The table collects calculated ionisation energy, minimum direct gap, mean nearest-neighbour distance and surface energy for 13 films with (100) faces. The method was r2SCAN, and the program VASP 6.6.1.

<table>
<tr><th>crystal</th><th>crystal structure</th><th>film</th><th>ionisation energy (eV)</th><th>minimum direct gap (eV)</th><th>mean nearest-neighbour distance (Å)</th><th>surface energy (J/m²)</th></tr>
<tr><td>GeSnO4(100)</td><td>P-42_1m</td><td>9.2 Å</td><td>8.4</td><td>2.278</td><td>1.892</td><td>1.27</td></tr>
<tr><td>TiO2(100)</td><td>rutile</td><td>6.9 Å</td><td>8.1</td><td>2.544</td><td>1.875</td><td>1.07</td></tr>
<tr><td>TiGeO4(100)</td><td>P-42_1m</td><td>9.1 Å</td><td>8.3</td><td>2.539</td><td>1.850</td><td>1.01</td></tr>
<tr><td>PbO2(100)</td><td>rutile</td><td>12.5 Å</td><td>7.9</td><td>0.467</td><td>2.150</td><td>0.95</td></tr>
<tr><td>LaCuSO(100)</td><td>P4/nmm</td><td>7.9 Å</td><td>4.0</td><td>2.045</td><td>2.266</td><td>0.84</td></tr>
<tr><td>AlGa4As4P(100)</td><td>Imm2</td><td>8.0 Å</td><td>5.4</td><td>1.385</td><td>2.395</td><td>0.78</td></tr>
<tr><td>Mg4HgTe5(100)</td><td>I-4</td><td>20.4 Å</td><td>5.8</td><td>2.047</td><td>2.770</td><td>0.53</td></tr>
<tr><td>Ga2InSb3(100)</td><td>I-4m2</td><td>4.4 Å</td><td>4.9</td><td>0.942</td><td>2.648</td><td>0.42</td></tr>
<tr><td>Na2TeO3(100)</td><td>Pma2</td><td>21.2 Å</td><td>4.2</td><td>3.616</td><td>2.027</td><td>0.41</td></tr>
<tr><td>Pb2SeS(100)</td><td>P4/nmm</td><td>8.5 Å</td><td>4.7</td><td>1.486</td><td>2.796</td><td>0.27</td></tr>
<tr><td>Cs2S3(100)</td><td>Cmc2_1</td><td>11.4 Å</td><td>4.3</td><td>1.800</td><td>2.623</td><td>0.20</td></tr>
<tr><td>Tl2CdGeTe4(100)</td><td>I-42m</td><td>8.3 Å</td><td>5.6</td><td>1.355</td><td>2.845</td><td>0.18</td></tr>
<tr><td>RbAuI3(100)</td><td>C2/m</td><td>17.6 Å</td><td>5.3</td><td>0.865</td><td>2.857</td><td>0.13</td></tr>
</table>

No crystal in the table exceeds Na2TeO3(100) in minimum direct gap, which reaches 3.616 eV there, and none falls below PbO2(100), at 0.467 eV. As a rule, though not always, the crystals whose mean nearest-neighbour distance is larger are those whose minimum direct gap is smaller. Compare Mg4HgTe5(100) with PbO2(100). The mean nearest-neighbour distance of Mg4HgTe5(100) is 2.770 Å, that of PbO2(100) 2.150 Å, and yet the minimum direct gap of Mg4HgTe5(100) (2.047 eV) is larger than that of PbO2(100) (0.467 eV). Dividing the table into the 6 crystals that contain oxygen and those that do not gives mean minimum direct gap values of 2.248 eV and 1.411 eV respectively.